## Calculated lattice parameter a and minimum direct gap of crystals of space group P3m1 that contain germanium

AM05 calculations in VASP 6.6.1 gave the lattice parameter a and minimum direct gap listed here for 7 crystals of space group P3m1 that contain germanium.

```json
[
  {"crystal": "GeC", "a (Å)": 3.244, "minimum direct gap (eV)": 3.0},
  {"crystal": "Zn3GeO4", "a (Å)": 3.263, "minimum direct gap (eV)": 1.0},
  {"crystal": "SiGe", "a (Å)": 3.935, "minimum direct gap (eV)": 0.8},
  {"crystal": "Si3Ge", "a (Å)": 3.873, "minimum direct gap (eV)": 0.6},
  {"crystal": "Ge3TeSeS", "a (Å)": 3.957, "minimum direct gap (eV)": 0.4},
  {"crystal": "Si3Ge5", "a (Å)": 3.949, "minimum direct gap (eV)": 0.4},
  {"crystal": "SiGe3", "a (Å)": 3.974, "minimum direct gap (eV)": 0.2}
]
```

The minimum direct gap mostly falls as the lattice parameter a rises: a larger lattice parameter a tends to come with a smaller minimum direct gap. Compare SiGe and Si3Ge: the lattice parameter a is 3.935 Å against 3.873 Å, so larger for SiGe, but the minimum direct gap of SiGe, 0.8 eV, is larger than the 0.6 eV of Si3Ge. Averaged over the 4 crystals that contain silicon, the lattice parameter a is 3.933 Å, against 3.488 Å for the remainder. Of all entries, SiGe3 has the largest lattice parameter a, at 3.974 Å, while GeC has the smallest, at 3.244 Å. The lattice parameter a hardly separates GeC (3.244 Å) from Zn3GeO4 (3.263 Å), but the minimum direct gap does: 3.0 eV against 1.0 eV.